**Calculated mean nearest-neighbour distance and density of crystals of space group P2_13 that contain silicon**

Calculations with Quantum ESPRESSO at the PBE level furnish the mean nearest-neighbour distance and density of the 8 crystals of space group P2_13 that contain silicon collected in the following table. The mean atomic mass depends only on the formula and is therefore not a calculated quantity.

| crystal | mean nearest-neighbour distance (Å) | density (g/cm³) | mean atomic mass (u) |
|---|---|---|---|
| IrSi | 2.482 | 13.521 | 110 |
| OsSi | 2.384 | 13.220 | 109 |
| SrPtSi | 2.637 | 7.378 | 104 |
| CoSi | 2.316 | 6.654 | 44 |
| FeSi | 2.272 | 6.351 | 42 |
| NiSi | 2.367 | 6.244 | 43 |
| MnSi | 2.279 | 5.982 | 42 |
| SiO2 | 1.621 | 2.117 | 20 |

Of the crystals in the table, SrPtSi has the largest mean nearest-neighbour distance, at 2.637 Å, and SiO2 the smallest, at 1.621 Å. The mean atomic mass and the mean nearest-neighbour distance broadly rise together: where the one is higher, the other is usually larger as well. The tendency does not hold for IrSi and SrPtSi. Although the mean atomic mass of IrSi is higher (110 u as against 104 u), its mean nearest-neighbour distance of 2.482 Å is smaller than the 2.637 Å of SrPtSi.